Data brief: maximum atomic spin moment and density of states near the Fermi level of point defects in crystals that contain cobalt

The table lists maximum atomic spin moment and density of states near the Fermi level for 7 point defects in crystals that contain cobalt. All values were calculated with PBEsol in SIESTA. These calculations start from structures relaxed with PBE.

| crystal | crystal structure | defect | max. spin moment of an atom (μB) | DOS within 0.4 eV of the Fermi level (states/eV per atom) |
|---|---|---|---|---|
| MnCoSb | half-Heusler | Cu-doped, cell of 24 atoms | 3.576 | 0.57 |
| Fe7Co | Im-3m | Fe-on-Co antisite, cell of 32 atoms | 2.445 | 0.80 |
| Fe3Co2Ni | Cmmm | Co vacancy, cell of 23 atoms | 2.845 | 0.90 |
| Mn2FeCo3Ni6 | Pmm2 | 16.7% Li | 3.193 | 1.10 |
| Mn2Co21B6 | Fm-3m | Mn-on-Co antisite (12-fold site), cell of 29 atoms | 2.844 | 1.23 |
| CoPd3 | Cu3Au type | Pd-on-Co antisite, cell of 32 atoms | 2.108 | 1.43 |
| TaNbCo4 | F-43m | Ta vacancy, cell of 23 atoms | 0.347 | 1.47 |

The trend is negative. A larger maximum atomic spin moment usually comes with a lower density of states near the Fermi level. Mn2FeCo3Ni6 with 16.7% Li and the Fe-on-Co antisite in Fe7Co form an exception. Mn2FeCo3Ni6 with 16.7% Li has a larger maximum atomic spin moment (3.193 μB against 2.445 μB). Its density of states near the Fermi level is higher all the same (1.10 states/eV per atom against 0.80 states/eV per atom). Mean maximum atomic spin moment: 3.204 μB for the 3 crystals that contain manganese, 1.936 μB for all others.